The following table gives the band gaps for 7 crystals of space group P-3m1. These values come from LDA calculations carried out in FLEUR. The geometries entering these calculations had been relaxed with r2SCAN+D3(BJ). Unlike the other columns, the mean atomic mass is derived from the formula rather than calculated.

```
crystal   band gap (eV)  mean atomic mass (u)
ZnCd2Cl6            3.3                    56
SiH                 1.9                    15
ZrHfS4              0.8                    66
Sn3Se4S2            0.5                    82
Sb4SeS              0.0                   100
TaPtSe4             0.0                   115
BiS                 0.0                   121
```

Where the mean atomic mass is higher, the band gap is usually smaller. Compared with SiH, ZnCd2Cl6 has a higher mean atomic mass (56 u against 15 u) but a larger band gap (3.3 eV against 1.9 eV), contrary to the trend. Crystals that contain sulfur, 4 in number, have a mean band gap of 0.3 eV, whereas the others have one of 1.7 eV.